Calculated gap between filled and empty levels and maximum atomic spin moment of point defects in crystals that contain sulfur

Calculations with HSE06 in VASP 6.6.1 give the gap between filled and empty levels and maximum atomic spin moment for each of the 7 point defects in crystals that contain sulfur in the table. The crystal structures were relaxed beforehand with rVV10.

| crystal | crystal structure | defect | gap between filled and empty levels (eV) | max. spin moment of an atom (μB) |
|---|---|---|---|---|
| PtSnS4 | P-3m1 | Sb-doped, cell of 24 atoms | 0.000 | 0.110 |
| Sn2SeS | Pmn2_1 | 12.5% Al | 0.698 | 0.172 |
| SnPS3 | Pc | P-on-S antisite (site 1 of 6), cell of 40 atoms | 0.469 | 0.223 |
| WMoTe2S2 | P-6m2 | H interstitial, cell of 25 atoms | 0.000 | 0.241 |
| CdPbSeS | R3m | Pb vacancy, cell of 27 atoms | 0.082 | 0.346 |
| CoC2S2N2 | C2/m | Co vacancy, cell of 27 atoms | 0.000 | 0.726 |
| S | P3_2 | far pair of Co dopants, cell of 27 atoms | 0.640 | 1.774 |

No clear connection between the maximum atomic spin moment and the gap between filled and empty levels can be read from this table.